SCAN+rVV10 calculations performed in VASP 6.6.1 provide the volume per atom, band gap and density of the 10 crystals of space group P-43m collected here. The mean atomic mass is not a result of the calculations but follows directly from the chemical formula.

\begin{tabular}{lrrrr}
\hline
crystal & volume per atom (Å³) & band gap (eV) & density (g/cm³) & mean atomic mass (u) \\
\hline
CaHF & 13.284 & 4.09 & 2.5 & 20 \\
Sc3InN4 & 14.652 & 2.64 & 4.3 & 38 \\
Li8Al3GaRh4 & 12.880 & 0.00 & 5.0 & 39 \\
GaAl3As4 & 22.680 & 1.39 & 4.1 & 56 \\
Zn3HgS4 & 20.596 & 1.69 & 5.3 & 66 \\
Al3GaSb4 & 29.046 & 0.57 & 4.6 & 80 \\
ZnHg3S4 & 23.759 & 0.28 & 6.9 & 99 \\
Cd4Te3S & 31.869 & 0.86 & 5.6 & 108 \\
In4BiAs3 & 30.147 & 0.00 & 6.1 & 112 \\
In4Bi3As & 34.799 & 0.00 & 6.9 & 145 \\
\hline
\end{tabular}

A larger volume per atom is, for most entries, accompanied by a higher mean atomic mass. The trend does not hold for CaHF and Li8Al3GaRh4. Although the volume per atom of CaHF, 13.284 Å³, is larger than that of Li8Al3GaRh4, 12.880 Å³, the mean atomic mass of CaHF (20 u) is lower than that of Li8Al3GaRh4 (39 u). The largest volume per atom in the table belongs to In4Bi3As (34.799 Å³), the smallest volume per atom to Li8Al3GaRh4 (12.880 Å³).